**Crystals that contain vanadium compared by mean nearest-neighbour distance, maximum zone-centre phonon frequency without LO shift and minimum optical phonon frequency**

The table below lists the mean nearest-neighbour distance, maximum zone-centre phonon frequency without LO shift and minimum optical phonon frequency of 15 crystals that contain vanadium. All values were calculated with HSE06 in the unnamed code.

| crystal | mean nearest-neighbour distance (Å) | max. phonon at Γ, no LO shift (cm⁻¹) | min. optical phonon at Γ (cm⁻¹) |
|---|---|---|---|
| TaVB4 (Pmma) | 1.9341 | 966.4 | 128 |
| VO2 (rutile) | 1.9042 | 817.5 | -201 |
| TaV3C4 (Pm-3m) | 2.1095 | 791.4 | 205 |
| ZrVO4 (Pc) | 1.8852 | 782.7 | 139 |
| TiVC2 (R-3m) | 2.0863 | 775.0 | 229 |
| V2AlC (R-3m) | 2.1827 | 732.2 | 180 |
| Ti3VC4 (I4/mmm) | 2.1168 | 710.7 | 256 |
| ScVN2 (R-3m) | 2.1006 | 674.0 | 213 |
| HfVF6 (Fm-3m) | 2.0108 | 660.5 | 29 |
| NbV2C (Cmcm) | 2.2328 | 581.4 | 180 |
| TiV2C (Cmcm) | 2.2020 | 564.7 | 190 |
| ZrV2C (Cmcm) | 2.2654 | 523.2 | 146 |
| VSi2 (Cmcm) | 2.4386 | 474.4 | 145 |
| V2Ga (I4/mmm) | 2.5460 | 305.7 | 209 |
| Ti2V (Cmcm) | 2.6230 | 285.4 | 83 |

Crystals with a larger mean nearest-neighbour distance mostly have a lower maximum zone-centre phonon frequency without LO shift, though this is a tendency and not a strict rule. TaV3C4 and HfVF6 go against this trend. TaV3C4 has the larger mean nearest-neighbour distance of the two (2.1095 Å against 2.0108 Å), yet its maximum zone-centre phonon frequency without LO shift (791.4 cm⁻¹) is higher than that of HfVF6 (660.5 cm⁻¹). Ti2V has the largest mean nearest-neighbour distance in the table (2.6230 Å), and ZrVO4 the smallest (1.8852 Å). The phonon table uses negative numbers to denote imaginary frequencies. Where one occurs, the conclusion is that the structure is not stable in the form given.